**Effective hole mass and band gap of crystals that contain tungsten: calculated values**

Calculations with LDA in GPAW 26.7.0 gave the effective hole mass and band gap of 6 crystals that contain tungsten, which the table reports. All calculations start from structures relaxed earlier with PBE+D3(BJ). The column of mean atomic mass is derived from the formula alone.

```
crystal    structure  hole mass (mₑ)  mean atomic mass (u)  band gap (eV)
W4TeSe7           Cm            0.92                117.98          0.794
W2Se3S        Pmn2_1            0.79                106.11          0.780
WTeSe         P6_3mc            0.96                130.14          0.660
Au2WS4         P-42m            0.66                100.86          0.656
W2Mo2SeS7       P3m1            0.86                 71.91          0.586
W2TeS3          P3m1            0.78                 98.58          0.465
```

In the table, the band gap of W4TeSe7 (0.794 eV) is the largest, and that of W2TeS3 (0.465 eV) the smallest. The band gap and the mean atomic mass tend to rise together: where the band gap is larger, the mean atomic mass is mostly higher as well. The tendency does not hold for W4TeSe7 compared with WTeSe. Although the band gap of W4TeSe7 is larger, at 0.794 eV against 0.660 eV, its mean atomic mass of 117.98 u is lower than the 130.14 u of WTeSe. WTeSe and Au2WS4 have nearly the same band gap (0.660 eV and 0.656 eV) but clearly different mean atomic masses (130.14 u and 100.86 u).